Calculated electron affinity, mean nearest-neighbour distance and band gap of films with (010) faces that contain oxygen

The data set covers 14 films with (010) faces that contain oxygen. Their electron affinity, mean nearest-neighbour distance and band gap are computed values, from PBE calculations run in Quantum ESPRESSO.

\begin{tabular}{lrrrrr}
\hline
crystal & crystal structure & film & electron affinity (eV) & mean nearest-neighbour distance (Å) & band gap (eV) \\
\hline
SnSiO4(010) & – & 10 Å, O at the surface & 5.736 & 1.8629 & 1.250 \\
SiGeO4(010) & P2\_1/c & 4.4 Å & 5.554 & 1.7517 & 3.089 \\
TiSnO4(010) & Cmmm & 13.4 Å & 5.474 & 1.9785 & 1.794 \\
TiO2(010) & Pbca & 13.9 Å & 5.463 & 1.8776 & 2.278 \\
ZnCdO2(010) & Cm & 6.8 Å & 4.904 & 1.9905 & 0.870 \\
TaGaO4(010) & Pmc2\_1 & 10.0 Å & 4.647 & 1.9540 & 2.934 \\
ZrTiO4(010) & Pc & 5.0 Å & 4.379 & 1.9189 & 3.230 \\
AlInO3(010) & Cc & 6.1 Å & 4.368 & 1.7966 & 2.032 \\
HfTiO4(010) & Pc & 5.0 Å & 4.300 & 1.9170 & 3.386 \\
ZnWO4(010) & P2/c & 11.6 Å & 4.209 & 1.8772 & 3.034 \\
MgHf2O5(010) & Cmcm & 10.3 Å & 3.551 & 1.9913 & 3.515 \\
YNbO4(010) & Imm2 & 6.6 Å & 2.686 & 1.9414 & 4.012 \\
LuTaO4(010) & Pc & 10.2 Å & 2.431 & 1.9461 & 4.707 \\
LiPbIO(010) & C2/m & 4.1 Å & 2.194 & 2.1126 & 3.078 \\
\hline
\end{tabular}

Across the set, band gap ranges from 0.870 eV for ZnCdO2(010) to 4.707 eV for LuTaO4(010). In most cases, the entries with a larger band gap are those with a smaller electron affinity. One counter-example is SiGeO4(010), whose band gap of 3.089 eV is larger than the 2.032 eV of AlInO3(010). Even so, its electron affinity is larger, at 5.554 eV compared with 4.368 eV.